Crystals that contain sulfur, calculated Debye temperature, density and elastic constant C11

Below are the Debye temperature, density and elastic constant C11 of 7 crystals that contain sulfur. The values come from LDA calculations done in CP2K, not from measurement.

| crystal | elastic Debye temperature (K) | density (g/cm³) | C11 (GPa) |
|---|---|---|---|
| AlGaS3 (R3c) | 460.41 | 3.736 | 180.1 |
| YS (rock salt) | 393.04 | 5.099 | 286.4 |
| Zn5TeSe2S2 (I-4m2) | 295.84 | 5.216 | 125.7 |
| AlGaAg2S4 (I-4) | 275.71 | 4.506 | 101.9 |
| PbS (rock salt) | 242.31 | 8.116 | 162.8 |
| CdHgS2 (P-4m2) | 188.34 | 6.370 | 94.0 |
| CdHgTeS (P3m1) | 159.24 | 6.766 | 72.1 |

As a rule, the Debye temperature tends to be lower where the density is higher. An example that does not fit is YS, whose density (5.099 g/cm³) is higher than that of AlGaAg2S4 (4.506 g/cm³), although its Debye temperature (393.04 K) is higher than that of AlGaAg2S4 (275.71 K). At the top of the range in density sits PbS with 8.116 g/cm³, and at the bottom AlGaS3 with 3.736 g/cm³. Whether all of these crystals can be made is not something these calculations answer. Some of them exist only on paper.